## The mean nearest-neighbour distance, work function, surface energy and density of states near the Fermi level of films with (10-10) faces

For this part of the work we calculated the mean nearest-neighbour distance, work function, surface energy and density of states near the Fermi level of 9 films with (10-10) faces, using r2SCAN as implemented in the unnamed plane-wave code, and the results are collected in the table below.

| crystal | crystal structure | film | mean nearest-neighbour distance (Å) | work function (eV) | surface energy (J/m²) | DOS within 0.2 eV of the Fermi level (states/eV per atom) |
|---|---|---|---|---|---|---|
| Pd(10-10) | hcp | 4.8 Å | 2.6854 | 5.224 | 1.480 | 1.7 |
| Ru(10-10) | hcp | 9.3 Å | 2.5995 | 4.735 | 3.242 | 1.3 |
| HfCr2(10-10) | P6_3/mmc | 13.0 Å | 2.5325 | 3.694 | 2.842 | 0.9 |
| MgSc2N(10-10) | P6_3/mmc | 11.1 Å | 2.4006 | 3.113 | 1.470 | 0.8 |
| CuSn(10-10) | NiAs type | 7.1 Å | 2.5302 | 4.307 | 0.893 | 0.5 |
| Y2CO(10-10) | R-3m | 4.0 Å | 2.1805 | 3.225 | 1.858 | 0.4 |
| Fe2Co3Ge(10-10) | P-3m1 | 10.3 Å | 2.4057 | 4.370 | 2.427 | 0.4 |
| ZnGaAu(10-10) | P-62m | 18.8 Å | 2.6374 | 4.679 | 0.922 | 0.3 |
| NbSiC2(10-10) | P6_3mc | 13.7 Å | 1.9252 | 3.878 | 1.479 | 0.3 |

As the mean nearest-neighbour distance becomes larger, the work function generally becomes larger as well, though a few crystals may depart from this pattern. The comparison between HfCr2(10-10) and Fe2Co3Ge(10-10) runs the other way. Although the mean nearest-neighbour distance of HfCr2(10-10) is larger, at 2.5325 Å against 2.4057 Å, its work function is smaller, at 3.694 eV against 4.370 eV.